**Minimum optical phonon frequency, Young's modulus, bulk modulus and density for a set of crystals that contain boron**

The table below lists the minimum optical phonon frequency, Young's modulus, bulk modulus and density of 9 crystals that contain boron. All values were calculated with PET-OMat-S in UPET.

```
crystal     structure  min. optical phonon at Γ (cm⁻¹)  Young's modulus (GPa)  bulk modulus (GPa)  density (g/cm³)
Pt4B3            C2/c                            39.60                  161.8               202.9             15.7
Fe2CoNiB2        Pma2                            54.74                  267.6               214.1              7.8
NbMnB           P-62m                           189.78                  424.0               256.8              7.8
Mn2InB2          Cmmm                            94.25                  168.8               153.7              7.7
HgGeB2C        Pmn2_1                            45.81                   95.7                83.8              6.8
BaZn2B2        I4/mmm                            92.88                   96.3                57.3              5.5
AlIn4BAs5P         Cm                            42.29                   78.4                58.4              5.0
B2AsN            P3m1                           179.87                  199.8               172.4              4.6
MnCrB8           C2/m                           243.75                  527.6               269.4              4.4
```

Of all the crystals listed, MnCrB8 has the highest minimum optical phonon frequency, at 243.75 cm⁻¹. The lowest value belongs to Pt4B3, at 39.60 cm⁻¹. Crystals with a higher Young's modulus mostly have a higher minimum optical phonon frequency as well, though this is a tendency and not a strict rule. Pt4B3 and HgGeB2C go against this trend. Pt4B3 has the higher Young's modulus of the two (161.8 GPa against 95.7 GPa), yet its minimum optical phonon frequency (39.60 cm⁻¹) is lower than that of HgGeB2C (45.81 cm⁻¹). Of the crystals in the table, 3 contain manganese. Their mean minimum optical phonon frequency is 175.93 cm⁻¹, while the others average 75.86 cm⁻¹. These results do not establish that every crystal listed can be made. Some exist only as computed structures.